Sheets that contain chlorine: net spin moment per atom, work function and density of states near the Fermi level

Calculated values of the net spin moment per atom, work function and density of states near the Fermi level are reported here for 8 sheets that contain chlorine. All calculations used rev-vdW-DF2 as implemented in VASP.

\begin{tabular}{lrrrr}
\hline
crystal & form & net moment per atom (μB) & work function (eV) & DOS within 0.2 eV of the Fermi level (states/eV per atom) \\
\hline
TiCl3 & single layer & 0.25 & 5.36 & 0.7 \\
VClO & single layer & 0.67 & 5.36 & 0.8 \\
FeCl2 & parallel, Cl over a deeper Cl & 1.33 & 5.69 & 0.8 \\
MnFeCl4 & 2 layers & 1.50 & 5.78 & 0.7 \\
VCl3 & 2 layers & 0.50 & 5.99 & 1.0 \\
FeCuCl4 & 2 layers & 0.83 & 6.39 & 0.6 \\
FeClO & single layer & 1.32 & 6.58 & 1.0 \\
CuCl2 & 2 layers & 0.31 & 6.72 & 0.4 \\
\hline
\end{tabular}

For these crystals, density of states near the Fermi level and net spin moment per atom vary largely independently of one another.